## Table of electron affinity, ionisation energy and band gap, films with (11-20) faces that contain selenium

The table lists electron affinity, ionisation energy and band gap for 13 films with (11-20) faces that contain selenium. All values were calculated with HSE06@PBE in GPAW 26.7.0. The crystal structures were relaxed beforehand with PBEsol, a different method.

| crystal | crystal structure | film | electron affinity (eV) | ionisation energy (eV) | band gap (eV) |
|---|---|---|---|---|---|
| MgCdSeS(11-20) | P3m1 | 6.3 Å | 3.4 | 6.786 | 3.35 |
| Mg3TeSeS(11-20) | P3m1 | 4.2 Å | 2.9 | 6.686 | 3.77 |
| NaInSe2(11-20) | R-3m | 7.9 Å | 3.4 | 6.021 | 2.65 |
| CdPbSeS(11-20) | R3m | 8.2 Å | 3.4 | 5.276 | 1.90 |
| Sn2TeSe(11-20) | R-3m | 8.7 Å | 3.7 | 4.643 | 0.90 |
| Mg5Zn5Se6O4(11-20) | – | 10 Å, O at the surface | 3.3 | 6.110 | 2.77 |
| Na2Li2TeSe(11-20) | R3m | 9.4 Å | 2.0 | 4.964 | 2.98 |
| ZnCdSeS(11-20) | P3m1 | 8.0 Å | 3.7 | 6.489 | 2.79 |
| Mg2SeS(11-20) | R-3m | 5.6 Å | 3.9 | 5.211 | 1.35 |
| SnPbSeS(11-20) | R3m | 6.3 Å | 3.8 | 4.469 | 0.63 |
| Zn2TeSe(11-20) | P3m1 | 4.1 Å | 2.8 | 6.374 | 3.61 |
| MgZnSe2(11-20) | P3m1 | 6.1 Å | 3.2 | 6.614 | 3.46 |
| MgSe(11-20) | wurtzite | 4.2 Å | 3.0 | 7.061 | 4.01 |

Sorted by ionisation energy, the crystals show a mostly rising band gap. A crystal with a higher ionisation energy usually has a larger band gap. NaInSe2(11-20) and Na2Li2TeSe(11-20) break the trend. The ionisation energy is higher for NaInSe2(11-20) (6.021 eV) than for Na2Li2TeSe(11-20) (4.964 eV). The band gap is smaller for NaInSe2(11-20) (2.65 eV) than for Na2Li2TeSe(11-20) (2.98 eV). MgCdSeS(11-20) and Zn2TeSe(11-20) likewise do not follow the tendency. For MgCdSeS(11-20), the ionisation energy is 6.786 eV. For Zn2TeSe(11-20), it is 6.374 eV. The band gap is 3.35 eV for MgCdSeS(11-20) and 3.61 eV for Zn2TeSe(11-20). So MgCdSeS(11-20) has the higher ionisation energy, but its band gap is smaller. The ionisation energy is highest for MgSe(11-20) (7.061 eV) and lowest for SnPbSeS(11-20) (4.469 eV). The crystals that contain magnesium number 6. Their ionisation energy is 6.411 eV on average, against 5.462 eV for the others.